## Results for crystals of four elements: effective hole mass, formation energy and minimum direct gap

Calculations with PBE, carried out in Quantum ESPRESSO, gave the effective hole mass, formation energy and minimum direct gap of 9 crystals of four elements shown in the table.

| crystal | hole mass (mₑ) | formation energy (eV/atom) | minimum direct gap (eV) |
|---|---|---|---|
| MgHfSi2O7 (C2) | 2.584 | -3.0033 | 4.96 |
| HfSn2Pb3O9 (P4/mmm) | 1.721 | -1.7303 | 2.19 |
| LiYSeO (P3m1) | 0.609 | -2.1604 | 1.85 |
| TaInSn2O6 (P4/mmm) | 0.681 | -1.6699 | 1.82 |
| Mg2Zn2SeS3 (P3m1) | 0.432 | -1.0851 | 1.76 |
| LaSc2In2N5 (R3m) | 0.620 | -0.8175 | 1.31 |
| ScAl2In3N6 (P31m) | 0.544 | -0.6242 | 1.23 |
| Zn5Te2SeS2 (I-4m2) | 0.250 | -0.6239 | 0.91 |
| Ga2InAsP2 (Imm2) | 0.105 | -0.3263 | 0.46 |

The formation energy was highest for Ga2InAsP2 (-0.3263 eV/atom) and lowest for MgHfSi2O7 (-3.0033 eV/atom). On the whole, the minimum direct gap and the formation energy moved in opposite directions: crystals whose minimum direct gap was larger mostly had a lower formation energy. An exception was HfSn2Pb3O9, whose minimum direct gap of 2.19 eV exceeded the 1.85 eV of LiYSeO, while its formation energy of -1.7303 eV/atom was higher than the -2.1604 eV/atom of LiYSeO. Grouping the crystals showed that the 4 that contain oxygen had an average formation energy of -2.1410 eV/atom, while the remaining ones had an average of -0.6954 eV/atom. These results do not indicate whether every crystal can be made. Some of the structures exist only as theoretical proposals.